## Results for crystals of space group Amm2: density, bulk modulus and volume per atom

For this sheet I ran PBEsol calculations in VASP 6.6.1 on 7 crystals of space group Amm2. The table gives the resulting density, bulk modulus and volume per atom. I obtained the mean atomic mass from the formula of each crystal, not from the calculations.

```
crystal     density (g/cm³)  bulk modulus (GPa)  mean atomic mass (u)  volume per atom (Å³)
AlB3N4                  3.4              307.61                  14.4                  7.02
Mg5Al3                  2.1               50.96                  25.3                 19.74
Si7Ge                   2.7               90.66                  33.7                 20.35
Ga2In2AsP3              4.8               71.08                  67.1                 23.28
Al2Ga2Sb3P              4.6               58.17                  73.7                 26.61
Ga3InSbAs3              5.5               58.80                  83.8                 25.48
K2PtIBr3                4.4               11.57                  91.4                 34.85
```

I find the largest volume per atom for K2PtIBr3 (34.85 Å³) and the smallest for AlB3N4 (7.02 Å³). Crystals with a larger volume per atom mostly have a higher mean atomic mass as well. Not every pair follows this. For Al2Ga2Sb3P the volume per atom is 26.61 Å³ and for Ga3InSbAs3 it is 25.48 Å³, so Al2Ga2Sb3P has the larger volume per atom, yet the mean atomic mass of Al2Ga2Sb3P, 73.7 u, is lower than that of Ga3InSbAs3, 83.8 u. Averaged over the 3 crystals that contain aluminium, the volume per atom is 17.79 Å³. The remaining crystals average 25.99 Å³.